# Calculated formation energy, band gap, mean nearest-neighbour distance and lattice parameter b for crystals of space group Pm

Scope: 8 crystals of space group Pm. Quantities: formation energy, band gap, mean nearest-neighbour distance and lattice parameter b. All were calculated with PW91 in VASP 6.6.1.

```
crystal	formation energy (eV/atom)	band gap (eV)	mean nearest-neighbour distance (Å)	b (Å)
SiGe2	0.029	0.307	2.43	4.01
YAlGa2N4	-0.886	1.658	1.96	3.33
Zr3CoRuWSi3	-0.777	0.000	2.55	3.62
TaSbO5	-2.106	1.060	1.94	3.86
AlGa3SbAs2P	-0.337	0.287	2.47	4.10
HfTi3Si2Ge2	-0.646	0.000	2.57	3.74
ScAlGa2N4	-0.991	2.629	1.95	3.27
TaNbO5	-2.775	1.690	1.95	3.90
```

Sorting by band gap roughly reverses the order by mean nearest-neighbour distance. A larger band gap mostly means a smaller mean nearest-neighbour distance. The trend fails for ScAlGa2N4 and TaSbO5. Of the two, ScAlGa2N4 has the larger band gap, at 2.629 eV against 1.060 eV. Yet its mean nearest-neighbour distance of 1.95 Å is larger than the 1.94 Å of TaSbO5.